Table of calculated density of states near the Fermi level and distance to the site's neighbours for point defects in crystals that contain tantalum

Calculations with VASP at the PBEsol level yielded the density of states near the Fermi level and distance to the site's neighbours reported below for 18 point defects in crystals that contain tantalum.

```
crystal     crystal structure                      defect  DOS within 0.4 eV of the Fermi level (states/eV per atom)  mean distance to neighbours (Å)
TiTaNb2C2                P3m1   V-doped, cell of 24 atoms                                                      0.616                            2.052
Ta2V2CrN5                P3m1                       20% C                                                      0.418                            2.133
TiTaAlC                 P-3m1                    12.5% Nb                                                      0.323                            2.138
TaMo3N4                 P-6m2  Nb-doped, cell of 32 atoms                                                      0.340                            2.181
TaMoC2                   Imm2                     12.5% W                                                      0.477                            2.193
Ta3Nb2C5                 R-3m                    16.7% Hf                                                      0.329                            2.251
TaNbC2                   R-3m                       25% N                                                      0.340                            2.258
TaNbB2                   Amm2                    12.5% Cl                                                      0.389                            2.331
TaNbN2                  P-3m1                     12.5% S                                                      0.326                            2.349
TaNb4N5                  Amm2                      10% Cl                                                      0.235                            2.352
TaNbCN                   P3m1                       25% P                                                      0.388                            2.353
ZrHf2Ta3N6               P3m1   S-doped, cell of 48 atoms                                                      0.299                            2.366
TaNbAsP                  Imm2  Hf-doped, cell of 36 atoms                                                      0.249                            2.596
TaCo4Mo                 F-43m   V-doped, cell of 24 atoms                                                      1.601                            2.710
TiTaSi4                  P2/c                    16.7% Zr                                                      0.274                            2.728
TaMo                     Cmmm                    6.25% Nb                                                      0.735                            2.800
TaAl3                  I4/mmm                    6.67% Zn                                                      0.211                            2.804
Ti3TaSi4                 Pmmm                      25% As                                                      0.556                            2.806
```

In this set of crystals, knowing the distance to the site's neighbours gives little indication of the density of states near the Fermi level. The distance to the site's neighbours ranges from 2.052 Å for V-doped TiTaNb2C2 to 2.806 Å for Ti3TaSi4 with 25% As.